Calculations with PBE in Quantum ESPRESSO gave the Fermi velocity and mean nearest-neighbour distance shown here. The table contains 15 crystals that contain tantalum.

<table>
<tr><th>crystal</th><th>structure</th><th>mean Fermi velocity (×10⁵ m/s)</th><th>mean nearest-neighbour distance (Å)</th></tr>
<tr><td>TaC2</td><td>P6/mmm</td><td>7.52</td><td>2.049</td></tr>
<tr><td>Ta2SiGe</td><td>Immm</td><td>6.63</td><td>2.601</td></tr>
<tr><td>TaW</td><td>Cmmm</td><td>6.33</td><td>2.789</td></tr>
<tr><td>TaNb</td><td>Cmmm</td><td>5.26</td><td>2.868</td></tr>
<tr><td>TaCu</td><td>R-3m</td><td>5.21</td><td>2.797</td></tr>
<tr><td>TaRh3</td><td>Cu3Au type</td><td>5.08</td><td>2.752</td></tr>
<tr><td>TaAl</td><td>R-3m</td><td>4.74</td><td>2.888</td></tr>
<tr><td>TaNb</td><td>Cmme</td><td>4.44</td><td>2.868</td></tr>
<tr><td>TaGa2</td><td>P6/mmm</td><td>4.32</td><td>2.663</td></tr>
<tr><td>TaMoN2</td><td>Pmm2</td><td>4.32</td><td>2.202</td></tr>
<tr><td>TiTaPtRu</td><td>Pmmm</td><td>4.18</td><td>2.747</td></tr>
<tr><td>TaNbAl2</td><td>Heusler</td><td>3.97</td><td>2.793</td></tr>
<tr><td>TiTaW2</td><td>Cmm2</td><td>3.46</td><td>2.743</td></tr>
<tr><td>TiTaRu2</td><td>Heusler</td><td>3.35</td><td>2.711</td></tr>
<tr><td>ZrTaN2</td><td>P3m1</td><td>2.90</td><td>2.040</td></tr>
</table>

In this table, the mean nearest-neighbour distance does not follow the Fermi velocity in any clear way.